## Computed maximum shift of a host atom and outward shift of the neighbours of selected point defects in crystals that contain hafnium

This table collects calculated maximum shift of a host atom and outward shift of the neighbours for 11 point defects in crystals that contain hafnium. All values come from MACE-MPA-0 calculations carried out in MACE 0.3.16.

| crystal | crystal structure | defect | max. shift of a host atom (Å) | mean outward shift of neighbours (Å) |
|---|---|---|---|---|
| HfTa2C3 | P-3m1 | Ta-on-Hf antisite, cell of 24 atoms | 0.03 | -0.029 |
| ZrHfO4 | I-4m2 | Hf-on-Zr antisite, cell of 30 atoms | 0.04 | -0.026 |
| HfCoNiSi2 | I-4m2 | Hf vacancy, cell of 24 atoms | 0.05 | 0.000 |
| Hf2Sn2SeS7 | Cm | Se-on-S antisite (site 1 of 5), cell of 24 atoms | 0.06 | 0.018 |
| HfTaC2 | R-3m | Hf vacancy, cell of 27 atoms | 0.08 | 0.077 |
| HfTi2WO8 | Cmm2 | Hf-on-Ti antisite (site 1 of 2), cell of 24 atoms | 0.12 | 0.082 |
| Hf2NbN3 | Immm | Hf vacancy, cell of 29 atoms | 0.21 | 0.086 |
| Hf5C2N3 | R-3m | C vacancy, cell of 29 atoms | 0.10 | 0.092 |
| ZrHfC2 | R-3m | Hf vacancy, cell of 27 atoms | 0.14 | 0.137 |
| Zr2HfTiO8 | Immm | O vacancy (next to 1 Hf and 2 Zr), cell of 35 atoms | 0.20 | 0.162 |
| HfTiO4 | P2_12_12 | Ti vacancy, cell of 23 atoms | 0.44 | 0.235 |

As a rule, though not without exceptions, the crystals whose outward shift of the neighbours is larger also have the larger maximum shift of a host atom. One exception is the Hf vacancy in ZrHfC2: its outward shift of the neighbours of 0.137 Å is larger than the 0.086 Å of the Hf vacancy in Hf2NbN3, but its maximum shift of a host atom, 0.14 Å, is smaller than that of the Hf vacancy in Hf2NbN3, 0.21 Å.